We ran PBE in the unnamed plane-wave code on 12 point defects in crystals that contain rubidium. What came out is the distance to the site's neighbours and change in volume per atom you see in the table.

```
crystal      crystal structure                                                               defect  mean distance to neighbours (Å)  change in volume (%)
RbNaH2O2                    Pm                         25% F, +1% biaxial strain in the (001) plane                            1.022                 7.290
Cs2RbF3                   Fmmm  Se-doped, −1.2% biaxial strain in the (110) plane, cell of 30 atoms                            3.310                 3.393
Rb2MnS2                   Ibam                                           Au-doped, cell of 30 atoms                            2.788                 2.554
Rb5CuSe3                 P-62m                                           Te-doped, cell of 27 atoms                            2.690                 1.956
Cs2Rb2BrCl3               Pmm2                    8.33% Te, +0.8% biaxial strain in the (100) plane                            3.976                 1.406
RbLuSO                     R3m                                           Cl-doped, cell of 28 atoms                            2.799                 1.261
Rb4Ni3Pd3S8                 C2                                           Al-doped, cell of 36 atoms                            2.308                 1.115
RbZn4As3                P4/mmm                                                             6.25% Ga                            2.599                 0.928
RbScO2                P6_3/mmc                   12.5% Ca, −4.5% biaxial strain in the (0001) plane                            2.257                 0.714
RbCa2AsSe                I-4m2                                           Cl-doped, cell of 25 atoms                            2.738                 0.059
Rb3As                 P6_3/mmc                                            S-doped, cell of 24 atoms                            3.848                -0.224
Rb2NiTe2                  Immm                                            P-doped, cell of 35 atoms                            2.220                -1.037
```

The distance to the site's neighbours runs from 1.022 Å for RbNaH2O2 with 25% F up to 3.976 Å for Cs2Rb2BrCl3 with 8.33% Te. The change in volume per atom doesn't tell you much about the distance to the site's neighbours here. They aren't related in any clear way. Now group them. Crystals that contain oxygen: 3 of them, mean distance to the site's neighbours 2.026 Å. All the others: mean distance to the site's neighbours 2.942 Å.